### A table of crystals that contain gallium with elastic constant C12 and mean nearest-neighbour distance

The table below has 6 crystals that contain gallium in it. The columns are elastic constant C12 and mean nearest-neighbour distance. None of it is measured. It all comes from PW91 runs in GPAW 26.7.0.

| crystal | C12 (GPa) | mean nearest-neighbour distance (Å) |
|---|---|---|
| GaSb (zinc blende) | 32 | 2.69 |
| GaAs (zinc blende) | 44 | 2.49 |
| GaBP2 (P3m1) | 49 | 2.10 |
| GaP (zinc blende) | 56 | 2.40 |
| ScGaN2 (P4/mmm) | 64 | 2.20 |
| GaN (wurtzite) | 130 | 1.99 |

The elastic constant C12 runs from 32 GPa for GaSb up to 130 GPa for GaN. The mean nearest-neighbour distance and the elastic constant C12 mostly pull in opposite directions. The crystals with the larger mean nearest-neighbour distance tend to have the lower elastic constant C12.

The trend isn't perfect. Compare GaP with GaBP2. Mean nearest-neighbour distance: 2.40 Å and 2.10 Å. Elastic constant C12: 56 GPa and 49 GPa. So GaP has the larger mean nearest-neighbour distance, but its elastic constant C12 is higher. Follow one element down its group: GaP 56 GPa, GaAs 44 GPa, GaSb 32 GPa. The elastic constant C12 decreases at every step.